# Calculated lattice parameter a, density and band gap of crystals of space group P-42m that contain selenium

This table gives calculated values of the lattice parameter a, density and band gap for 6 crystals of space group P-42m that contain selenium. The calculations were carried out with r2SCAN in GPAW 26.7.0. The column for mean atomic mass comes from the chemical formula alone and not from the calculations.

```
crystal       mean atomic mass (u)  a (Å)  density (g/cm³)  band gap (eV)
Hg4Te2SeS                    146.1  6.339             7.67           0.00
In2CdSe4                      94.0  5.826             5.35           1.35
Zn4Te2SeS                     78.5  5.818             5.33           1.49
ZnIn2Se4                      87.3  5.791             5.32           1.38
Sc2CdSe4                      74.0  5.934             4.13           2.17
NaLiTiCu2Se4                  57.9  5.779             4.07           1.47
```

Among the crystals in the table, Hg4Te2SeS has the largest lattice parameter a, at 6.339 Å, and NaLiTiCu2Se4 the smallest, at 5.779 Å. The density and the lattice parameter a tend to rise together: most crystals with a higher density also have a larger lattice parameter a. Not every pair follows this rule. With 5.33 g/cm³ against 4.13 g/cm³, Zn4Te2SeS has a higher density than Sc2CdSe4, but its lattice parameter a is smaller: 5.818 Å compared with 5.934 Å.